The table below lists 11 crystals that contain boron. For each crystal it gives the band gap, effective electron mass and mean nearest-neighbour distance. All values were calculated with vdW-DF-cx in SIESTA.

| crystal | band gap (eV) | electron mass (mₑ) | mean nearest-neighbour distance (Å) |
|---|---|---|---|
| SnBN2Cl (I-4m2) | 0.6 | 0.2 | 1.81 |
| HfBN2Cl (I-4m2) | 2.8 | 1.2 | 1.80 |
| TiBN2Cl (I-4m2) | 1.3 | 1.6 | 1.76 |
| AlGa3B2N6 (Amm2) | 2.2 | 0.3 | 1.65 |
| In2B3N5 (Fmm2) | 1.6 | 0.5 | 1.58 |
| InB2N3 (Fmm2) | 1.8 | 0.4 | 1.57 |
| BN (wurtzite) | 5.2 | 0.4 | 1.57 |
| LuBO3 (R-3c) | 5.1 | 0.5 | 1.56 |
| GaBO3 (R-3c) | 3.9 | 0.5 | 1.51 |
| BN (P-6m2) | 4.1 | 0.9 | 1.46 |
| BN (P6_3/mmc) | 3.1 | 0.4 | 1.46 |

The band gap and the mean nearest-neighbour distance tend to move in opposite directions. Where the band gap is larger, the mean nearest-neighbour distance is usually smaller. A few crystals may not follow this. Here is one exception. The band gap of BN (wurtzite) is 5.2 eV, and that of BN (P6_3/mmc) is 3.1 eV. So BN (wurtzite) has the larger band gap. But the mean nearest-neighbour distance of BN (wurtzite) is larger: 1.57 Å, compared with 1.46 Å for BN (P6_3/mmc). The table contains 3 crystals that contain chlorine. For these, the mean band gap comes to 1.6 eV. For all others it comes to 3.4 eV.